Here is a table of 18 crystals of space group R-3m with their Debye temperature, linear thermal expansion coefficient at 300 K and entropy at 298 K, all calculated with PET-OMAD-S in UPET 0.3.1.

```
crystal   elastic Debye temperature (K)  linear thermal expansion at 300 K (×10⁻⁶/K)  entropy at 298 K (J/(K·mol of atoms))
Sc2TiB6                         1096.81                                            6                                  10.63
Y2HfB6                           722.11                                            7                                  14.79
Lu2YB6                           627.38                                            8                                  18.27
GaInO2                           467.93                                            9                                  22.99
Nb2MoB6                          784.81                                            9                                  15.13
CdCN2                            301.64                                           10                                  21.86
LuY2B6                           674.95                                           11                                  16.67
Ba2CuIO2                         179.06                                           14                                  37.89
NaTiS2                           444.23                                           16                                  27.89
Ca2BrN                           397.06                                           17                                  28.92
InAgSe2                          218.04                                           20                                  45.37
LiYTe2                           222.70                                           21                                  40.43
BaZn                             177.88                                           22                                  53.08
AgBiS2                           198.00                                           23                                  42.66
K4ZnP2                           208.78                                           28                                  41.61
K4ZnAs2                          161.75                                           29                                  46.05
K4BeP2                           199.99                                           30                                  38.31
Li3Ga2                           388.93                                           30                                  27.61
```

Sc2TiB6 has the highest Debye temperature, at 1096.81 K, while K4ZnAs2 has the lowest, at 161.75 K. If you compare entropies at 298 K and Debye temperatures, the crystals with the higher entropies at 298 K mostly have the lower Debye temperatures. InAgSe2 and Ba2CuIO2 are a case where the trend breaks. Although InAgSe2 has the higher entropy at 298 K, at 45.37 J/(K·mol of atoms) versus 37.89 J/(K·mol of atoms), its Debye temperature is higher, at 218.04 K versus 179.06 K. Another exception shows up when NaTiS2 is compared with CdCN2. The entropy at 298 K of NaTiS2 is higher, 27.89 J/(K·mol of atoms) against 21.86 J/(K·mol of atoms), yet its Debye temperature is higher: 444.23 K for NaTiS2 and 301.64 K for CdCN2. If you take only the 5 crystals that contain boron, their mean Debye temperature is 781.21 K. For the others it is 274.31 K.